This table gives calculated volume per atom and density for 16 crystals that contain manganese. The calculations used PET-OMat-S and were run in UPET. As a quantity determined by the formula, the mean atomic mass is not among the calculated results.

| crystal | structure | mean atomic mass (u) | volume per atom (Å³) | density (g/cm³) |
|---|---|---|---|---|
| Mn3Pt2W3 | P-6m2 | 138.3 | 13.98 | 16.425 |
| MnIr | P4/mmm | 123.6 | 13.30 | 15.431 |
| MnFeCo3Pd3 | P2/m | 75.9 | 13.14 | 9.582 |
| HfMnSi | Pnma | 87.2 | 15.13 | 9.565 |
| MnPd | R-3m | 80.7 | 15.15 | 8.844 |
| MnCo2Ni | Pmma | 57.9 | 10.97 | 8.758 |
| MnCoAgGe | F-43m | 73.6 | 14.24 | 8.580 |
| VMn2Sn | Heusler | 69.9 | 13.69 | 8.479 |
| Mn5FeGe2 | Amm2 | 59.5 | 12.15 | 8.127 |
| MnCuPb2O4 | P4/mmm | 74.6 | 15.28 | 8.107 |
| MnCoB2 | Pmn2_1 | 33.9 | 8.06 | 6.980 |
| MnWO4 | P2/c | 50.5 | 12.20 | 6.869 |
| VMn2Si | Heusler | 47.2 | 11.43 | 6.859 |
| MnN | rock salt | 34.5 | 8.38 | 6.830 |
| Mn2ZnAl4Ni | Pmmm | 42.7 | 13.36 | 5.312 |
| MgTi2MnO6 | R3 | 27.1 | 10.89 | 4.133 |

Of the crystals listed, MnCuPb2O4 has the largest volume per atom, at 15.28 Å³, and MnCoB2 has the smallest, at 8.06 Å³. Crystals with a higher mean atomic mass generally have a larger volume per atom as well. The tendency does not hold for Mn3Pt2W3 and MnCuPb2O4: Mn3Pt2W3 has the higher mean atomic mass of the two, 138.3 u against 74.6 u, but its volume per atom, 13.98 Å³, is smaller than that of MnCuPb2O4, 15.28 Å³.